For 11 carbon vacancies, the defect formation energy, outward shift of the neighbours and maximum shift of a host atom were determined by calculation. The method was PBE and the code was the unnamed code.

| crystal | crystal structure | defect | defect formation energy (eV) | mean outward shift of neighbours (Å) | max. shift of a host atom (Å) |
|---|---|---|---|---|---|
| Ta2CN | P3m1 | C vacancy, cell of 35 atoms | 0.44 | −0.220 | 0.526 |
| SiGe2Pb3C6 | P31m | C vacancy (next to 1 Ge and 3 Pb), cell of 35 atoms | −1.28 | −0.122 | 0.162 |
| TaNbC | C2/m | C vacancy, +1.5% biaxial strain in the (11-20) plane, cell of 23 atoms | 3.09 | 0.033 | 0.118 |
| ZrHf6TiC2N6 | Pm | C vacancy (site 1 of 2), cell of 31 atoms | 1.98 | 0.057 | 0.066 |
| TiSiC2 | R3m | C vacancy (site 7 of 8), cell of 47 atoms | 1.17 | −0.032 | 0.113 |
| Nb4PC2S | P-6m2 | C vacancy, +2.4% biaxial strain in the (0001) plane, cell of 31 atoms | 1.39 | 0.029 | 0.081 |
| HgSnCO | R3m | C vacancy, cell of 63 atoms | −0.02 | −0.026 | 0.150 |
| Zr4CN3 | Pmmm | C vacancy, cell of 31 atoms | 1.65 | 0.094 | 0.104 |
| Si3Ge3Sn2C2 | P1 | C vacancy (next to 1 Si), cell of 29 atoms | −0.69 | −0.159 | 0.453 |
| Zr4WC5 | R-3m | C vacancy (site 2 of 3), cell of 29 atoms | 1.02 | 0.095 | 0.095 |
| Si4SnC5 | I-4m2 | C vacancy (site 1 of 3), cell of 49 atoms | 4.45 | 0.000 | 0.087 |

Values of the outward shift of the neighbours range from −0.220 Å for the C vacancy in Ta2CN to 0.095 Å for the C vacancy in Zr4WC5. In broad terms, the outward shift of the neighbours tends to be smaller where the maximum shift of a host atom is larger. The C vacancy in Zr4CN3 and the C vacancy in Nb4PC2S run counter to this tendency. The maximum shift of a host atom of the C vacancy in Zr4CN3 (0.104 Å) exceeds that of the C vacancy in Nb4PC2S (0.081 Å), whereas the outward shift of the neighbours of the C vacancy in Zr4CN3 (0.094 Å) is larger than that of the C vacancy in Nb4PC2S (0.029 Å). A second counter-example is provided by the C vacancy in TaNbC and the C vacancy in Si4SnC5, where the C vacancy in TaNbC has the larger maximum shift of a host atom (0.118 Å and 0.087 Å, respectively) but its outward shift of the neighbours is larger (0.033 Å and 0.000 Å, respectively).

Only neutral defects are considered, and their energies correspond to atoms being exchanged with the pure elements.